**Calculated volume per atom, band gap and formation energy of crystals that contain bromine**

Listed here are 12 crystals that contain bromine with their volume per atom, band gap and formation energy, each obtained from an r2SCAN+D3(BJ) calculation in VASP.

```
crystal,structure,volume per atom (Å³),band gap (eV),formation energy (eV/atom)
CsBr,rock salt,47.8,4.95,-2.18
K2CaH2Br2,P4/mmm,28.4,4.01,-1.39
HfBr4,P2/c,32.1,3.51,-1.82
PBr3,P6_3,33.4,3.32,-0.60
ZrBr4,P2/c,32.6,3.14,-1.82
TiBr2Cl2,C2,27.0,2.02,-1.71
ZrHf2TiBr4N4,Fmm2,20.4,1.76,-1.97
IrBr3,C2/m,26.4,1.73,-0.60
W2As2IBr,Pm,22.3,0.00,0.08
TiBrO,Pmmn,17.8,0.00,-2.46
NbAlAs2Br2,P2/m,23.1,0.00,-0.42
WAsBr,Pm,21.2,0.00,-0.03
```

The 3 crystals that contain arsenic have a mean band gap of 0.00 eV, and the others one of 2.72 eV. Crystals with a larger volume per atom mostly have a larger band gap as well, though not in every case. The trend does not hold for NbAlAs2Br2 and ZrHf2TiBr4N4. Although NbAlAs2Br2 has the larger volume per atom (23.1 Å³ against 20.4 Å³), its band gap is smaller: 0.00 eV against 1.76 eV. One more exception appears for PBr3 and K2CaH2Br2. Even though PBr3 has the larger volume per atom, 33.4 Å³ versus 28.4 Å³ for K2CaH2Br2, the band gap of PBr3 is smaller, with 3.32 eV versus 4.01 eV.